### Lattice parameter c and mean nearest-neighbour distance of crystals of the NiAs type that contain nitrogen

The table holds the lattice parameter c and mean nearest-neighbour distance of 7 crystals of the NiAs type that contain nitrogen. All values are my own calculations with LDA, run in SIESTA.

```
crystal  c (Å)  mean nearest-neighbour distance (Å)
GaN       5.03                               2.1223
BN        3.99                               1.7410
WN        5.61                               2.1676
TiN       5.05                               2.0949
AlN       4.83                               2.0240
InN       5.63                               2.3435
HfN       5.36                               2.2351
```

I see the mean nearest-neighbour distance and the lattice parameter c rising together in most cases: a crystal with a larger mean nearest-neighbour distance usually has a larger lattice parameter c. GaN does not fit this: its mean nearest-neighbour distance is larger than that of TiN (2.1223 Å against 2.0949 Å), yet its lattice parameter c is smaller (5.03 Å against 5.05 Å).